**Distance to the site's neighbours and change in volume per atom of point defects in crystals that contain titanium**

For 9 point defects in crystals that contain titanium, the distance to the site's neighbours and change in volume per atom were obtained from PBEsol calculations carried out with VASP, and the results are collected in the following table.

| crystal | crystal structure | defect | mean distance to neighbours (Å) | change in volume (%) |
|---|---|---|---|---|
| SrTi2PbO6 | P4mm | 8.33% Cl | 2.373 | 9.954 |
| TiSiC2 | P3m1 | P-doped, −1.5% biaxial strain in the (0001) plane, cell of 32 atoms | 2.245 | 2.094 |
| Hf2Ti3CN4 | I4mm | 10% Zr | 2.236 | 0.180 |
| Ti2CO | R-3m | N-doped, cell of 28 atoms | 2.137 | -0.313 |
| Li4ZrTiO6 | C2 | 25% Mg | 2.092 | 1.534 |
| BaTiO3 | Pmm2 | 5.56% C, +1.5% biaxial strain in the (100) plane | 2.091 | 1.452 |
| TiVAl2O6 | R-3 | Hf-doped, cell of 40 atoms | 2.061 | 1.958 |
| HfTi3O8 | P2/m | Ta-doped, cell of 24 atoms | 1.990 | 1.955 |
| SrTiO3 | Amm2 | 25% Nb | 1.970 | 2.408 |

Of all the entries, SrTi2PbO6 with 8.33% Cl shows the largest distance to the site's neighbours (2.373 Å) and SrTiO3 with 25% Nb the smallest (1.970 Å). No clear relation between the distance to the site's neighbours and the change in volume per atom appears in this table.